Crystals with the rock-salt structure and their calculated band gap and volume per atom

For 9 crystals with the rock-salt structure, the band gap and volume per atom given in the table were obtained from SCAN calculations performed with GPAW.

| crystal | band gap (eV) | volume per atom (Å³) |
|---|---|---|
| SiC | 0.00 | 8.2 |
| VN | 0.00 | 8.7 |
| NbN | 0.00 | 10.6 |
| TaC | 0.00 | 11.0 |
| HfN | 0.00 | 11.4 |
| CdS | 0.65 | 20.1 |
| AgBr | 1.17 | 24.1 |
| RbCl | 5.53 | 35.4 |
| RbI | 4.40 | 49.8 |

Among the crystals in the table, RbI has the largest volume per atom (49.8 Å³), whereas SiC has the smallest (8.2 Å³). The band gap and the volume per atom tend to increase together, so that crystals whose band gap is larger mostly show a larger volume per atom.

This trend does not hold for every pair, however. Of RbCl and RbI, RbCl has the larger band gap (5.53 eV against 4.40 eV), yet its volume per atom (35.4 Å³) is smaller than that of RbI (49.8 Å³). A mean volume per atom of 10.2 Å³ is found for the 3 crystals that contain nitrogen, against 24.8 Å³ for the remaining crystals.